Listed below are the Poisson's ratio, elastic constant C33, density and elastic constant C13 of 7 crystals that contain aluminium, as calculated with PBEsol in VASP.

\begin{tabular}{lrrrrr}
\hline
crystal & structure & Poisson's ratio & C33 (GPa) & density (g/cm³) & C13 (GPa) \\
\hline
AlInCu2S4 & P-3m1 & 0.39 & 268 & 4.06 & 54.62 \\
YAlAs2 & P4/mmm & 0.29 & 158 & 5.07 & 31.92 \\
AlGa2InSb4 & R3m & 0.27 & 96 & 5.27 & 27.08 \\
AlIn2Sb2P & P3m1 & 0.30 & 101 & 4.97 & 30.84 \\
Al2Fe & I4/mmm & 0.20 & 218 & 4.87 & 111.06 \\
AlAs & NiAs type & 0.32 & 155 & 4.69 & 60.92 \\
AlIn2As2N & I-4m2 & 0.31 & 103 & 5.37 & 63.61 \\
\hline
\end{tabular}

The density and the elastic constant C33 tend to move in opposite directions: where the density is higher, the elastic constant C33 is usually lower. This does not hold for YAlAs2 and AlIn2Sb2P. The density of YAlAs2 is higher (5.07 g/cm³ against 4.97 g/cm³), but its elastic constant C33 of 158 GPa is higher than the 101 GPa of AlIn2Sb2P.